# Calculated density of states near the Fermi level, change in volume per atom and distance to the site's neighbours of point defects in crystals that contain hafnium

The table lists the calculated density of states near the Fermi level, change in volume per atom and distance to the site's neighbours of 15 point defects in crystals that contain hafnium, obtained with r2SCAN in the unnamed plane-wave code.

```
crystal    crystal structure                      defect  DOS within 0.4 eV of the Fermi level (states/eV per atom)  change in volume (%)  mean distance to neighbours (Å)
HfB2                  P6/mmm  Al-doped, cell of 54 atoms                                                       0.09                  2.10                            1.997
HfNbW2C3                 R3m  Mo-doped, cell of 28 atoms                                                       0.31                 −0.89                            2.167
Hf2TiC3                 Cmmm   V-doped, cell of 24 atoms                                                       0.18                 −0.87                            2.231
HfTi2VO8                Cmm2  Bi-doped, cell of 24 atoms                                                       0.06                 10.59                            2.291
HfN                rock salt   Y-doped, cell of 32 atoms                                                       0.29                  1.28                            2.335
Hf3Nb2C5                R-3m                    16.7% Sc                                                       0.24                  0.05                            2.336
HfCo4Ge6               I-42m  Zn-doped, cell of 33 atoms                                                       0.47                 −0.52                            2.420
Hf3InN4                Pm-3m   O-doped, cell of 32 atoms                                                       0.24                  0.48                            2.434
Zr3HfN4                 Imm2                    12.5% Cl                                                       0.32                  6.07                            2.489
Zr4HfTiN6                 Cm                    16.7% Se                                                       0.37                 12.02                            2.565
ZrHfMo4                F-43m                     6.25% W                                                       0.53                 −0.06                            2.683
ZrHfSbAs              P6_3mc  Ti-doped, cell of 32 atoms                                                       0.32                 −0.81                            2.756
Hf5Ge3              P6_3/mcm                      10% Ti                                                       0.47                 −1.81                            2.760
HfPt3               P6_3/mmc  Nb-doped, cell of 32 atoms                                                       0.25                 −0.27                            2.816
HfZn2            cubic Laves  Nb-doped, cell of 24 atoms                                                       0.87                 −1.06                            3.019
```

The crystals with a larger distance to the site's neighbours mostly also have a higher density of states near the Fermi level. One exception is Nb-doped HfPt3, whose distance to the site's neighbours (2.816 Å) is larger than that of Zn-doped HfCo4Ge6 (2.420 Å) while its density of states near the Fermi level (0.25 states/eV per atom) is lower than that of Zn-doped HfCo4Ge6 (0.47 states/eV per atom). Nb-doped HfZn2 has the highest density of states near the Fermi level in the table (0.87 states/eV per atom), and Bi-doped HfTi2VO8 has the lowest density of states near the Fermi level (0.06 states/eV per atom).